Computed elastic constant C11 and minimum optical phonon frequency of crystals of space group R-3m

The following table holds the elastic constant C11 and minimum optical phonon frequency of 21 crystals of space group R-3m. Each value was obtained from a PET-OMat-S calculation in UPET 0.3.1.

<table>
<tr><th>crystal</th><th>C11 (GPa)</th><th>min. optical phonon at Γ (cm⁻¹)</th></tr>
<tr><td>Li4InAgPb2</td><td>63</td><td>37.42</td></tr>
<tr><td>CdNiTe2</td><td>93</td><td>59.02</td></tr>
<tr><td>Al8Ge5B</td><td>83</td><td>22.69</td></tr>
<tr><td>HfNb4C5</td><td>476</td><td>92.03</td></tr>
<tr><td>Mn2Ni3O5</td><td>283</td><td>93.03</td></tr>
<tr><td>Co3Ge2Se2</td><td>166</td><td>-76.75</td></tr>
<tr><td>YNbC2</td><td>373</td><td>134.89</td></tr>
<tr><td>Ac4MgHgGe2</td><td>62</td><td>37.38</td></tr>
<tr><td>CdFe2Co4Si</td><td>307</td><td>128.03</td></tr>
<tr><td>GdIr3</td><td>272</td><td>20.84</td></tr>
<tr><td>ZrSn3Se8</td><td>60</td><td>30.74</td></tr>
<tr><td>TlBiTe2</td><td>49</td><td>34.36</td></tr>
<tr><td>CoRuMo4</td><td>209</td><td>71.97</td></tr>
<tr><td>GdLuTe2</td><td>83</td><td>67.80</td></tr>
<tr><td>NbMoSi2</td><td>202</td><td>59.58</td></tr>
<tr><td>LaCu2Si</td><td>163</td><td>105.90</td></tr>
<tr><td>Ti3Co4Rh</td><td>284</td><td>114.24</td></tr>
<tr><td>MgSnN2</td><td>346</td><td>183.63</td></tr>
<tr><td>Al4CdPt</td><td>126</td><td>57.35</td></tr>
<tr><td>Hf5Al2C3</td><td>301</td><td>44.35</td></tr>
<tr><td>ZrCdBi2</td><td>57</td><td>12.50</td></tr>
</table>

Where the elastic constant C11 is higher, the minimum optical phonon frequency is usually higher too. The tendency does not hold for GdIr3 and GdLuTe2. Although the elastic constant C11 is higher for GdIr3, at 272 GPa compared with 83 GPa, its minimum optical phonon frequency of 20.84 cm⁻¹ is lower than the 67.80 cm⁻¹ of GdLuTe2. At 476 GPa, the elastic constant C11 of HfNb4C5 is the highest in the table. At the other end stands TlBiTe2, with 49 GPa. Negative entries in the phonon table are to be read as imaginary frequencies. An imaginary frequency indicates that the structure is unstable in the given form.